**Films that contain zinc: surface energy, band gap, ionisation energy and electron affinity**

Calculations with PBE in CP2K 2026.2 gave the surface energy, band gap, ionisation energy and electron affinity shown here. The table contains 6 films that contain zinc.

| crystal | crystal structure | film | surface energy (J/m²) | band gap (eV) | ionisation energy (eV) | electron affinity (eV) |
|---|---|---|---|---|---|---|
| LiZnN(110) | half-Heusler | 5.2 Å | 1.05 | 0.68 | 4.15 | 3.476 |
| ZnCdHgTe3(010) | Imm2 | 9.2 Å | 0.16 | 1.25 | 5.10 | 3.850 |
| Zn5TeSe2S2(11-20) | R3m | 4.0 Å | 0.19 | 2.72 | 5.82 | 3.103 |
| MgZn3O4(010) | Cm | 8.2 Å | 1.04 | 1.68 | 5.98 | 4.290 |
| ZnSnO3(100) | C2/m | 18.9 Å | 0.59 | 0.53 | 6.04 | 5.516 |
| ZnO(11-20) | wurtzite | 9.9 Å | 0.89 | 1.26 | 6.12 | 4.868 |

The ionisation energy and the electron affinity tend to rise together. Where the ionisation energy is higher, the electron affinity is mostly larger too. Against the trend, the electron affinity of Zn5TeSe2S2(11-20) is smaller than that of LiZnN(110), at 3.103 eV against 3.476 eV. This holds although the ionisation energy of Zn5TeSe2S2(11-20) is higher, at 5.82 eV against 4.15 eV.